For 7 crystals that contain manganese, the maximum atomic spin moment and density were calculated with r2SCAN+rVV10 in the unnamed code and collected in the table below.

| crystal | max. spin moment of an atom (μB) | density (g/cm³) |
|---|---|---|
| MnCr2S4 (spinel) | 4.129 | 3.71 |
| MnSb2F12 (P-1) | 4.247 | 4.40 |
| V2MnCdO7 (C2) | 4.010 | 4.42 |
| MnBrN (P-6m2) | 4.423 | 4.42 |
| La2MnCdO6 (R-3) | 2.635 | 7.04 |
| MnRh2Sn (Heusler) | 3.996 | 10.42 |
| MnFe3Ni2Pt2 (Pmmm) | 3.728 | 11.81 |

In most pairs of crystals, the one with the higher density had the smaller maximum atomic spin moment. Not every pair followed it. MnBrN had a higher density than MnCr2S4 (4.42 g/cm³ against 3.71 g/cm³), but a maximum atomic spin moment of 4.423 μB, which was larger than the 4.129 μB of MnCr2S4. At the two ends of the range of maximum atomic spin moment stood MnBrN with 4.423 μB and La2MnCdO6 with 2.635 μB.